Point defects in crystals that contain tellurium: distance to the site's neighbours and change in volume per atom

Below are the distance to the site's neighbours and change in volume per atom of 9 point defects in crystals that contain tellurium. All values come from calculations with rVV10 in VASP.

| crystal | crystal structure | defect | mean distance to neighbours (Å) | change in volume (%) |
|---|---|---|---|---|
| HfTe2 | CdI2 type | As-doped, cell of 27 atoms | 2.65 | −1.32 |
| ZrMoTe4 | P2_1/m | 25% Ta | 2.85 | −1.11 |
| GeSb2Te2Se2 | R3m | P-doped, cell of 28 atoms | 2.96 | −1.71 |
| As2Te3 | C2/m | 16.7% Bi | 2.98 | −0.84 |
| ScGe2SbTe5 | P3m1 | Bi-doped, cell of 36 atoms | 3.07 | −0.12 |
| GeSnTe2 | Pmn2_1 | 25% Bi | 3.09 | −1.02 |
| AlGe2SbTe5 | P3m1 | Sn-doped, cell of 36 atoms | 3.10 | 1.23 |
| Sb4Te3Se3 | C2/m | 16.7% Cl | 3.16 | 1.11 |
| MoTe2 | P6_3/mmc | K-doped, cell of 24 atoms | 3.19 | 6.46 |

Where the change in volume per atom is larger, the distance to the site's neighbours is usually larger too. The tendency does not hold for As-doped HfTe2 and P-doped GeSb2Te2Se2. Of the two, As-doped HfTe2 has the larger change in volume per atom (−1.32 % against −1.71 %), while its distance to the site's neighbours is smaller: 2.65 Å against 2.96 Å. The largest distance to the site's neighbours in the table belongs to K-doped MoTe2 (3.19 Å), the smallest to As-doped HfTe2 (2.65 Å).